Calculated values of elastic constant C12 and volume per atom for a set of crystals of space group I-4

We ran MACE-MPA-0 calculations in MACE 0.3.16 for 9 crystals of space group I-4, and the table shows the resulting elastic constant C12 and volume per atom.

| crystal | C12 (GPa) | volume per atom (Å³) |
|---|---|---|
| YHf2TaO8 | 106 | 11.864 |
| LaTaSi2O8 | 195 | 10.956 |
| SiGe5N8 | 150 | 11.431 |
| Be2GeSnBi4 | 35 | 29.585 |
| ZrSiGeSnO8 | 215 | 10.583 |
| AlCd2CuSe4 | 44 | 25.919 |
| ZrHfTiGeO8 | 159 | 10.898 |
| LuHf2TaO8 | 108 | 11.514 |
| ZrNbSi2O8 | 162 | 9.972 |

The volume per atom mostly runs against the elastic constant C12: when the elastic constant C12 is higher, the volume per atom is usually smaller. The trend does not hold for LaTaSi2O8 and ZrHfTiGeO8. LaTaSi2O8 has a higher elastic constant C12 than ZrHfTiGeO8 (195 GPa and 159 GPa). Its volume per atom of 10.956 Å³ is still larger than the 10.898 Å³ of ZrHfTiGeO8.